The table lists the mean nearest-neighbour distance and work function of 10 sheets that contain selenium, as calculated with r2SCAN+rVV10 in the unnamed code.

```
crystal                       form  mean nearest-neighbour distance (Å)  work function (eV)
Hf3SnSe8              single layer                                 2.68                 6.1
CrSe2      turned 180°, Se over Cr                                 2.49                 6.1
TaMoSe4                   3 layers                                 2.55                 5.7
ZrW2MoSe8             single layer                                 2.55                 5.6
TaSnSe4                   2 layers                                 2.61                 5.4
Ti2TaSe6              single layer                                 2.55                 5.2
TaFeSe4               single layer                                 2.44                 5.0
MoSeS                 single layer                                 2.44                 4.9
Bi3Se4                    2 layers                                 2.90                 4.6
TiNbSe                single layer                                 2.66                 4.4
```

No clear relation between the work function and the mean nearest-neighbour distance is apparent in this table.